Table of density and volume per atom for crystals of space group P-3m1

The table lists the density and volume per atom of 14 crystals of space group P-3m1, calculated with SevenNet-0+D3(BJ) in SevenNet 0.13.0. Unlike the other columns, the mean atomic mass was derived from the formula.

```
crystal	density (g/cm³)	volume per atom (Å³)	mean atomic mass (u)
Mg4ZnSnO6	5.02	10.391	31
BaLi2MgP2O8	3.61	11.993	26
Hf2SnO6	9.61	10.971	64
Ca2NF	3.03	15.500	28
ZrHf2S6	5.48	21.551	71
MgZn2O3	5.77	9.742	34
ZrSi3S8	3.04	19.685	36
MgB2F8	2.55	11.712	18
LuYAl2O6	5.96	11.523	41
In2Cd2O5	7.31	13.482	59
ZrHf2Se6	7.04	24.155	102
Ce2HfO6	8.22	12.444	62
WMoS4	6.58	17.171	68
BaNa2MgP2O8	3.83	12.323	28
```

In general, the density is higher where the mean atomic mass is higher. An exception is ZrHf2S6: its mean atomic mass is higher than that of In2Cd2O5 (71 u against 59 u), yet its density is lower (5.48 g/cm³ against 7.31 g/cm³). The heavier atoms of ZrHf2S6 do not make it denser than In2Cd2O5, because its volume per atom of 21.551 Å³ is sufficiently larger than the 13.482 Å³ of In2Cd2O5. A mean density of 7.59 g/cm³ is found for the 4 crystals that contain hafnium, and one of 4.67 g/cm³ for the rest.